### Point defects in crystals that contain gallium: defect formation energy and maximum shift of a host atom

Below are PET-OMat-S+D3(BJ) results for 10 point defects in crystals that contain gallium. The calculations were run in UPET and give the defect formation energy and maximum shift of a host atom of each crystal.

| crystal | crystal structure | defect | defect formation energy (eV) | max. shift of a host atom (Å) |
|---|---|---|---|---|
| AlGa5N6 | Cm | Al-on-Ga antisite (site 3 of 5), cell of 24 atoms | -1.833 | 0.1 |
| GaIn3Se4 | P3m1 | In-on-Ga antisite (site 2 of 2), cell of 48 atoms | -0.043 | 0.2 |
| GaIn3Se3S | P3m1 | In-on-Ga antisite, cell of 32 atoms | 0.040 | 0.2 |
| Ga5In3N8 | P3m1 | In-on-Ga antisite (site 5 of 5), cell of 48 atoms | 1.037 | 0.2 |
| GaIn3N4 | P3m1 | N vacancy (site 3 of 4), cell of 31 atoms | 2.039 | 0.3 |
| GaSe | R3m | Ga vacancy (site 1 of 2), −1% biaxial strain in the (0001) plane, cell of 27 atoms | 2.174 | 1.2 |
| AlGa2In2P5 | R3m | P-on-Ga antisite (site 1 of 2), cell of 30 atoms | 2.357 | 0.2 |
| Ga5As4P | R3m | Ga vacancy (site 2 of 5), cell of 29 atoms | 2.954 | 0.3 |
| Ga4SeS3 | P3m1 | Ga vacancy (site 3 of 4), cell of 31 atoms | 3.155 | 0.6 |
| Ga3InS4 | P3m1 | In vacancy, cell of 31 atoms | 3.220 | 1.3 |

There is a tendency for defect formation energy and maximum shift of a host atom to move in the same direction. Crystals with a higher defect formation energy mostly show a larger maximum shift of a host atom. Compare the P-on-Ga antisite in AlGa2In2P5 with the N vacancy in GaIn3N4. The defect formation energy is 2.357 eV for the P-on-Ga antisite in AlGa2In2P5 and 2.039 eV for the N vacancy in GaIn3N4. The maximum shift of a host atom, however, is 0.2 Å for the P-on-Ga antisite in AlGa2In2P5 and 0.3 Å for the N vacancy in GaIn3N4, so that of the P-on-Ga antisite in AlGa2In2P5 is smaller. Of all crystals listed, the In vacancy in Ga3InS4 has the highest defect formation energy (3.220 eV). The Al-on-Ga antisite in AlGa5N6 has the lowest defect formation energy (-1.833 eV). 3 crystals in the table contain nitrogen. Their mean defect formation energy is 0.414 eV. The remaining crystals average 1.980 eV. The defects considered here carry no charge. Atoms removed or added are exchanged with the pure elements.